# Density of states near the Fermi level and distance to the site's neighbours of point defects in crystals that contain titanium: calculated values

We calculated the density of states near the Fermi level and distance to the site's neighbours of 19 point defects in crystals that contain titanium with LDA, running CP2K 2026.2, and the values are set out in the table below.

| crystal | crystal structure | defect | DOS within 0.4 eV of the Fermi level (states/eV per atom) | mean distance to neighbours (Å) |
|---|---|---|---|---|
| Ti2O | CdI2 type | S-doped, cell of 27 atoms | 0.48 | 2.23 |
| TiCrP | P-62m | 11.1% As | 0.60 | 2.33 |
| TiSeS | P3m1 | 16.7% Sb | 0.33 | 2.89 |
| TiVSiGe | Pmm2 | 12.5% In | 0.69 | 2.78 |
| Ti2N | I4_1/amd | 10% C | 0.46 | 2.05 |
| TiMoS4 | P-6m2 | Sc-doped, cell of 24 atoms | 0.18 | 2.47 |
| Ti2Se3S | P3m1 | As-doped, cell of 24 atoms | 0.34 | 2.53 |
| TiSn3Se8 | C2/m | 6.25% Sb | 0.29 | 2.75 |
| TiCo2 | cubic Laves | 12.5% Sc | 1.31 | 2.76 |
| TiTe2 | CdI2 type | 25% Bi, −1.6% biaxial strain in the (0001) plane | 0.55 | 2.91 |
| Ti2HgSn | Pmmm | 12.5% Bi | 0.80 | 2.98 |
| ZrTiSe4 | P2/m | 12.5% Bi, −1.5% biaxial strain in the (100) plane | 0.43 | 2.93 |
| Ti2SbP | P6_3/mmc | 12.5% Cd | 0.53 | 2.86 |
| Ti2AlN | P6_3/mmc | 25% Zn | 0.43 | 2.85 |
| ZrTiN2 | Cmmm | 25% Sn | 0.31 | 2.19 |
| TiSi2 | Cmcm | 25% Sb | 0.52 | 3.03 |
| TiN | rock salt | Bi-doped, cell of 32 atoms | 0.34 | 2.25 |
| Ti2C | Fd-3m | 25% B | 0.58 | 2.13 |
| Ti2TeSe2S | P-3m1 | 8.33% P | 0.59 | 2.36 |

The values of the distance to the site's neighbours spanned the range between Ti2N with 10% C, with 2.05 Å, and TiSi2 with 25% Sb, with 3.03 Å. Across these crystals, the distance to the site's neighbours did not follow the density of states near the Fermi level in any recognisable way. The mean distance to the site's neighbours was 2.33 Å for the 4 crystals that contain nitrogen and 2.66 Å for the others.